### Calculated volume per atom and density across crystals of space group I4_1/amd

For 10 crystals of space group I4_1/amd, the table gives the volume per atom and density that UPET yields at the PET-OMat-S level. The mean atomic mass does not come from the calculations but follows from the formula.

```
crystal,volume per atom (Å³),density (g/cm³),mean atomic mass (u)
ScPO4,10.80,3.6,23
BiVO4,14.86,6.0,54
FeB,7.97,6.9,33
TiO2,11.72,3.8,27
LiAg,16.46,5.8,57
WMo,15.98,14.5,140
GaAlN2,9.09,5.7,31
ZrSiS4,21.59,3.2,41
AlAg,16.93,6.6,67
LiAlO2,8.03,3.4,16
```

Where the mean atomic mass is higher, the volume per atom is usually larger too. An exception is FeB, whose mean atomic mass of 33 u is higher than that of ScPO4 (23 u), while its volume per atom, 7.97 Å³, is smaller than that of ScPO4, 10.80 Å³. At 21.59 Å³, the volume per atom of ZrSiS4 exceeds that of every other crystal here, and at 7.97 Å³, the volume per atom of FeB falls below all the rest.